The table below lists the band gaps of 7 crystals of space group R-3m, calculated with PBE+D3(BJ) in CP2K. Prior to these calculations, all structures had been relaxed using PBE. Unlike the other columns, the mean atomic mass is not obtained from the calculations but from the composition.

| crystal | mean atomic mass (u) | band gap (eV) |
|---|---|---|
| RbBiS2 | 89.64 | 1.319 |
| Ag2BrCl | 82.77 | 0.671 |
| Al2Ga2C3 | 32.78 | 0.358 |
| LaLuH6 | 39.99 | 0.000 |
| RbBiSe2 | 113.10 | 1.035 |
| MgZn3S4 | 43.59 | 0.285 |
| RbBiO2 | 81.61 | 0.770 |

On the whole, the band gap is larger where the mean atomic mass is higher, though the tendency is not strict. The tendency does not hold for Ag2BrCl and RbBiO2. Although the mean atomic mass of Ag2BrCl is higher (82.77 u, compared with 81.61 u), its band gap of 0.671 eV is smaller than the 0.770 eV of RbBiO2. The mean band gap is 1.041 eV among the 3 crystals that contain rubidium and 0.329 eV among those that do not.